**Minimum optical phonon frequency, density and band gap for crystals that contain magnesium**

Calculations with PBEsol in VASP gave the minimum optical phonon frequency, density and band gap shown here. The set covers 15 crystals that contain magnesium.

| crystal | min. optical phonon at Γ (cm⁻¹) | density (g/cm³) | band gap (eV) |
|---|---|---|---|
| MgAuSn (half-Heusler) | 132.86 | 8.5 | 0.000 |
| MgW (Cmmm) | 110.98 | 10.4 | 0.000 |
| MgZnAg2 (Heusler) | 99.75 | 7.8 | 0.000 |
| Mg2ZnCdO4 (P4mm) | 92.41 | 5.7 | 0.603 |
| MgAgPdSn (F-43m) | 84.30 | 8.5 | 0.000 |
| BaMg4 (I4/mmm) | 82.54 | 2.5 | 0.000 |
| MgMnF4 (Cmmm) | 65.20 | 3.6 | 2.183 |
| NaMgHBr2 (P2/m) | 57.71 | 3.3 | 3.498 |
| Mg3S2 (R32) | 44.24 | 2.2 | 0.000 |
| Li2MgGa (P6_3/mmc) | 36.23 | 2.4 | 0.000 |
| Mg2BeCd2Te5 (R3m) | 21.42 | 4.9 | 1.412 |
| MgGeTeSe (P4/mmm) | -97.92 | 5.4 | 0.000 |
| Li2MgSb (P6_3/mmc) | -127.31 | 3.1 | 0.000 |
| MgNi3Si (Pm-3m) | -157.55 | 5.2 | 0.000 |
| Mg3AsH3 (Pm-3m) | -284.26 | 2.1 | 1.858 |

The minimum optical phonon frequency is highest for MgAuSn and lowest for Mg3AsH3. The two values are 132.86 cm⁻¹ and -284.26 cm⁻¹. A higher minimum optical phonon frequency usually goes with a higher density in this table. BaMg4 goes against this. Its minimum optical phonon frequency is higher than that of MgGeTeSe (82.54 cm⁻¹ against -97.92 cm⁻¹). Yet its density is lower (2.5 g/cm³ against 5.4 g/cm³).

Band gaps from PBEsol tend to be smaller than measured band gaps. In this table, imaginary frequencies are written as negative numbers. A structure with an imaginary frequency is not stable in this form.